The maximum shift of a host atom, defect formation energy and outward shift of the neighbours of point defects in crystals that contain yttrium from calculation

Calculated values of maximum shift of a host atom, defect formation energy and outward shift of the neighbours for 15 point defects in crystals that contain yttrium are collected in the table. All calculations used MACE-MPA-0 and were run in MACE.

| crystal | crystal structure | defect | max. shift of a host atom (Å) | defect formation energy (eV) | mean outward shift of neighbours (Å) |
|---|---|---|---|---|---|
| Y2O3 | Ia-3 | Y vacancy (site 1 of 2), cell of 39 atoms | 0.36 | 2.874 | 0.29 |
| Y2Se3 | – | Se vacancy (6-fold site), sheet, cell of 34 atoms | 0.13 | 1.076 | 0.12 |
| Y3Sc4InN8 | Pm | Y vacancy (site 3 of 3), cell of 31 atoms | 0.17 | 7.082 | 0.11 |
| YAl3Ga2N6 | Cm | Ga-on-Al antisite (site 1 of 3), cell of 36 atoms | 0.06 | 1.902 | 0.05 |
| YSc | WC type | Y-on-Sc antisite, −2.4% biaxial strain in the (0001) plane, cell of 36 atoms | 0.05 | 0.144 | 0.04 |
| YNi2Si2 | I4/mmm | Si vacancy, cell of 24 atoms | 0.04 | 2.961 | 0.03 |
| YRu3B2 | P6/mmm | Ru vacancy, cell of 35 atoms | 0.08 | 2.186 | -0.01 |
| Y8C3N | R-3m | N-on-C antisite, cell of 24 atoms | 0.03 | -2.356 | -0.02 |
| YB6 | Pm-3m | B vacancy, cell of 27 atoms | 0.10 | 1.900 | -0.05 |
| LiYAlSi2 | Imm2 | Al vacancy, cell of 34 atoms | 0.07 | 1.347 | -0.06 |
| LaYO3 | P3m1 | Y-on-La antisite (site 2 of 3), cell of 45 atoms | 0.08 | -0.111 | -0.07 |
| YMgBiSb | P4/nmm | Mg vacancy, cell of 31 atoms | 0.17 | -0.055 | -0.09 |
| YTaSi2O8 | I-4m2 | O vacancy (site 1 of 2), cell of 35 atoms | 0.20 | 5.691 | -0.10 |
| Y2Sc4O9 | R3 | Sc-on-Y antisite (7-fold site), cell of 60 atoms | 0.16 | 0.234 | -0.11 |
| YScSi2O7 | C2 | Si vacancy, cell of 32 atoms | 1.28 | 12.339 | -0.16 |

The smallest outward shift of the neighbours, -0.16 Å, belongs to the Si vacancy in YScSi2O7, and the largest, 0.29 Å, to the Y vacancy in Y2O3. Between the maximum shift of a host atom and the outward shift of the neighbours of these crystals there is no clear connection. All defects are taken as neutral, with energies for atoms exchanged with the pure elements.